Results for crystals of space group Imm2 that contain phosphorus: mean nearest-neighbour distance and density

This table gives the mean nearest-neighbour distance and density of 15 crystals of space group Imm2 that contain phosphorus. The values are results of calculations with PBEsol in GPAW 26.7.0. One column differs in kind. The mean atomic mass follows from the formula and is not a calculated result.

```
crystal       mean nearest-neighbour distance (Å)  density (g/cm³)  mean atomic mass (u)
AlB2AsP2                                     2.08              3.4                 30.91
Al5AsP4                                      2.38              2.6                 33.37
Al3AsP2                                      2.38              2.8                 36.30
Al2AsP                                       2.56              3.9                 39.96
Al5As3P2                                     2.40              3.2                 42.16
B3SbAsP                                      2.06              5.1                 43.35
CsAgP2S6                                     2.24              2.9                 49.51
Nb2P2SeS                                     2.48              6.1                 59.80
Al5Sb4P                                      2.55              4.0                 65.29
In5As3P2                                     2.58              5.3                 86.08
In3SbP2                                      2.58              5.2                 88.03
Ba4Cu4SbAsP2                                 2.74              6.0                 88.51
AlIn2Sb2P                                    2.62              5.0                 88.52
In5As4P                                      2.60              5.5                 90.48
In3BiAsP                                     2.65              6.1                109.89
```

Crystals with a higher density tend to have a higher mean atomic mass as well. The rule is not strict. Nb2P2SeS is an exception. Its density is higher than that of AlIn2Sb2P (6.1 g/cm³ against 5.0 g/cm³). Yet its mean atomic mass, 59.80 u, is lower than that of AlIn2Sb2P, 88.52 u.

Why is AlIn2Sb2P less dense than Nb2P2SeS, when its atoms are heavier? The answer lies in the volume per atom, 29.13 Å³ for AlIn2Sb2P and 16.41 Å³ for Nb2P2SeS. Density is mean atomic mass divided by this volume. The same holds for Al2AsP and CsAgP2S6. The density of Al2AsP is 3.9 g/cm³, and that of CsAgP2S6 is 2.9 g/cm³. Thus Al2AsP has the higher density. Its mean atomic mass of 39.96 u is nevertheless lower than the 49.51 u of CsAgP2S6. Density depends on two quantities: mean atomic mass and volume per atom. CsAgP2S6 has the heavier atoms. However, they take up more room (28.64 Å³ against 17.10 Å³). This is why CsAgP2S6 is less dense than Al2AsP.